The table below lists the maximum zone-centre phonon frequencies without LO shift of 10 crystals of space group Pm, as calculated with PET-OMAD-S in UPET. The mean atomic mass is not a calculated result. It follows directly from the chemical formula.

```
crystal,"max. phonon at Γ, no LO shift (cm⁻¹)",mean atomic mass (u)
CdHg3Te2Se2,161,140.92
In4As2PN,476,81.76
Al4As3P,403,45.46
TaNbO5,803,50.55
Nb2SbAsO10,946,38.75
Ga2In4AsP5,348,69.04
Mg4CuBi2Sb3,272,94.40
Al2In4AsP5,415,61.92
Al3In3Sb5P,385,88.77
TaNbS5,415,62.02
```

Among all entries, Nb2SbAsO10 shows the highest maximum zone-centre phonon frequency without LO shift and CdHg3Te2Se2 the lowest maximum zone-centre phonon frequency without LO shift, with values of 946 cm⁻¹ and 161 cm⁻¹ respectively. Comparing the columns shows that a lower maximum zone-centre phonon frequency without LO shift mostly accompanies a higher mean atomic mass, even if the pattern has exceptions. The tendency does not hold for In4As2PN and Al4As3P. Here the crystal with the higher mean atomic mass is In4As2PN (81.76 u against 45.46 u), but the maximum zone-centre phonon frequency without LO shift of In4As2PN (476 cm⁻¹) is higher than that of Al4As3P (403 cm⁻¹). The 3 crystals that contain niobium have a mean maximum zone-centre phonon frequency without LO shift of 721 cm⁻¹, while the remaining crystals average 351 cm⁻¹.